Computed values of change in volume per atom, distance to the site's neighbours and substitution energy for ruthenium-doped crystals

The table below lists the change in volume per atom, distance to the site's neighbours and substitution energy of 10 ruthenium-doped crystals, all of which I calculated with PBEsol in VASP 6.6.1.

```
crystal	crystal structure	defect	change in volume (%)	mean distance to neighbours (Å)	substitution energy (eV)
Co4Si3Ge	R3	Ru-doped, cell of 32 atoms	1.53	2.5894	0.296
AlNi	CsCl type	Ru-doped, cell of 32 atoms	0.98	2.5199	0.019
IrO2	P4_2/mnm	Ru-doped, cell of 24 atoms	-0.38	1.9659	-0.914
AlCo	R-3m	Ru-doped, cell of 32 atoms	0.90	2.6075	-0.077
SrCaOsH6	F-43m	Ru-doped, cell of 36 atoms	-0.29	1.7109	-0.134
CsMo3S3	P6_3/m	Ru-doped, cell of 28 atoms	-0.50	2.5956	1.486
TaNbO5	Pmc2_1	Ru-doped, cell of 28 atoms	-3.02	1.8751	8.179
CoNi3Si8	Cmmm	Ru-doped, cell of 24 atoms	2.15	2.3805	0.312
CoP3	Im-3	Ru-doped, cell of 32 atoms	1.87	2.2880	0.725
Pd	fcc	Ru-doped, cell of 27 atoms	-0.31	2.7124	0.639
```

Of all the crystals in the table, Ru-doped Pd has the largest distance to the site's neighbours (2.7124 Å) and Ru-doped SrCaOsH6 the smallest (1.7109 Å). The substitution energy and the distance to the site's neighbours do not seem to be related in any clear way here. I treated the defects as neutral, and the defect energies are given for exchange of atoms with the pure elements.